For 13 crystals of space group I-4m2 I computed the minimum direct gap and formation energy with PBEsol in Quantum ESPRESSO, and the results are collected in the table below. The mean atomic mass is included for reference and follows from the formula, not from any calculation.

\begin{tabular}{lrrr}
\hline
crystal & minimum direct gap (eV) & mean atomic mass (u) & formation energy (eV/atom) \\
\hline
Sc3Ti2N3O4 & 0.413 & 28.1 & -2.3032 \\
TiGeO4 & 2.696 & 30.7 & -2.4023 \\
Mg5TeS4 & 1.866 & 37.7 & -1.2737 \\
ZrGeO4 & 3.398 & 38.0 & -2.5251 \\
Sc5In2N7 & 1.729 & 39.5 & -1.2437 \\
HfGeO4 & 3.293 & 52.5 & -2.5856 \\
LaTaO4 & 3.017 & 64.0 & -3.1714 \\
AlIn4As3P2 & 0.348 & 77.3 & -0.2430 \\
Cd5Se2S3 & 0.681 & 81.6 & -0.5949 \\
Al5In2Sb7 & 0.800 & 86.9 & -0.1021 \\
ZnCd4Se5 & 0.525 & 91.0 & -0.5688 \\
CdPb4Se5 & 0.642 & 133.6 & -0.3139 \\
Pb5TeSe4 & 0.428 & 147.9 & -0.2361 \\
\hline
\end{tabular}

ZrGeO4 has the largest minimum direct gap in the table at 3.398 eV, while AlIn4As3P2 has the smallest at 0.348 eV. Crystals with a larger minimum direct gap tend to have a lower formation energy, though the trend is not strict. This does not hold for Al5In2Sb7 and Sc3Ti2N3O4: the minimum direct gap of Al5In2Sb7 is larger (0.800 eV compared with 0.413 eV), but its formation energy is higher, −0.1021 eV/atom against −2.3032 eV/atom. In the sequence TiGeO4 2.696 eV, ZrGeO4 3.398 eV, HfGeO4 3.293 eV, the minimum direct gap changes direction along the way rather than moving one way throughout.